### Band gaps of crystals of two elements

VASP calculations with G0W0@r2SCAN gave the band gaps of the 9 crystals of two elements tabulated below. Structures had been relaxed with r2SCAN+rVV10 before these calculations. The mean atomic mass is not calculated but follows from the formula.

```
crystal  structure  band gap (eV)  mean atomic mass (u)
WTe2      P6_3/mmc          1.155                146.35
PbO           Pbcm          2.618                111.60
SnO           Pbcm          2.382                 67.35
SnC       P6_3/mmc          0.298                 65.36
Se2C        rutile          4.199                 56.65
SiC       P6_3/mmc          1.759                 20.05
CO2       P4_2/mnm         10.704                 14.67
CO2         rutile         10.702                 14.67
BN        P6_3/mmc          6.050                 12.41
```

The band gap mostly falls as the mean atomic mass rises, being smaller in crystals whose mean atomic mass is higher. Against this, PbO has a higher mean atomic mass than SnC (111.60 u against 65.36 u) but a larger band gap (2.618 eV against 0.298 eV). Of these crystals, CO2 (P4_2/mnm) has the largest band gap, at 10.704 eV, and SnC the smallest band gap, at 0.298 eV.